Table of mean nearest-neighbour distance, band gap and density for crystals of three elements

Below are the mean nearest-neighbour distance, band gap and density of 14 crystals of three elements. All values come from PBEsol+U calculations run in SIESTA.

```
crystal  structure  mean nearest-neighbour distance (Å)  band gap (eV)  density (g/cm³)
AuReO4      I4_1/a                                1.873            0.8             9.27
Ta3VO10         Pm                                1.879            1.1             6.76
TaSbO5        I4mm                                1.901            1.4             4.83
RbCuO       I4/mmm                                2.158            1.6             4.34
NaCuO       I4/mmm                                2.007            1.6             3.80
SnSiO4      P2_1/c                                1.829            1.6             5.85
KCuO        I4/mmm                                2.112            1.7             3.44
Hf2N2O      I4/mmm                                2.015            1.8             7.79
MgHfO3        P4mm                                2.017            1.9             6.18
Li2MnO2      P-3m1                                2.016            2.5             3.58
YCuO2         R-3m                                1.934            2.9             5.05
HfSiO4      P2_1/c                                1.830            3.0             7.52
CaTiO3         R-3                                1.990            3.8             3.72
TiSi2O6       C222                                1.648            4.3             2.33
```

The mean nearest-neighbour distance and the density appear unrelated in this table, at least in any clear way. The largest mean nearest-neighbour distance in the table belongs to RbCuO (2.158 Å), and the smallest to TiSi2O6 (1.648 Å).